**Computed Poisson's ratio, lattice parameter b and lattice parameter a for a set of crystals of space group Pmm2 that contain selenium**

We calculated the Poisson's ratio, lattice parameter b and lattice parameter a of 7 crystals of space group Pmm2 that contain selenium at the PET-OMat-S+D3(BJ) level with UPET 0.3.1. The values are listed in the table below. The mean atomic mass requires no calculation, being determined by the composition of each crystal.

| crystal | Poisson's ratio | b (Å) | a (Å) | mean atomic mass (u) |
|---|---|---|---|---|
| Cd8Te7Se | 0.3668 | 9.1614 | 4.58 | 117 |
| Mg8Te7Se | 0.3767 | 8.9934 | 4.49 | 73 |
| Cd4Te2SeS | 0.3692 | 8.8726 | 4.43 | 102 |
| Zn8Te7Se | 0.3198 | 8.5404 | 4.27 | 93 |
| W3MoTe4Se4 | 0.2386 | 13.5338 | 3.40 | 123 |
| W3MoTe2Se6 | 0.2365 | 13.2032 | 3.33 | 115 |
| W2TeSe3 | 0.2361 | 13.2495 | 3.33 | 122 |

Mg8Te7Se shows the highest Poisson's ratio of all entries, 0.3767. At the other end of the range lies W2TeSe3, with 0.2361. In most cases, a crystal whose lattice parameter a is larger also has a Poisson's ratio that is higher. The trend does not hold for Cd8Te7Se and Mg8Te7Se. The lattice parameter a is larger for Cd8Te7Se (4.58 Å) than for Mg8Te7Se (4.49 Å), but the Poisson's ratio of Cd8Te7Se, 0.3668, is lower than the 0.3767 of Mg8Te7Se. Of the crystals listed, 3 contain tungsten. Their Poisson's ratio averages 0.2371, whereas the remaining crystals average 0.3581.

Whether each of these crystals can actually be prepared is not addressed by the calculations, and several exist only as theoretical structures.